### Calculated lattice parameter a and density of crystals with the fluorite structure

This table covers 10 crystals with the fluorite structure. For each, it gives the lattice parameter a and density, calculated with MACE-MPA-0 in MACE 0.3.16.

```
crystal  a (Å)  density (g/cm³)
RhMo2     5.94            9.325
CuMo2     5.80            8.702
SrCl2     7.03            3.032
ScH2      4.76            2.885
WSi2      5.80            8.158
PtSn2     6.56           10.177
SrBr2     7.44            3.989
SrF2      5.88            4.098
SrI2      8.05            4.347
BiO2      5.55            9.361
```

The lattice parameter a does not follow the density in any clear way here. The highest density in the table belongs to PtSn2 (10.177 g/cm³). The lowest density belongs to ScH2 (2.885 g/cm³). Consider SrF2 4.098 g/cm³, SrCl2 3.032 g/cm³, SrBr2 3.989 g/cm³, SrI2 4.347 g/cm³. Here one element is replaced by the next one down its group. The density rises at some steps and falls at others.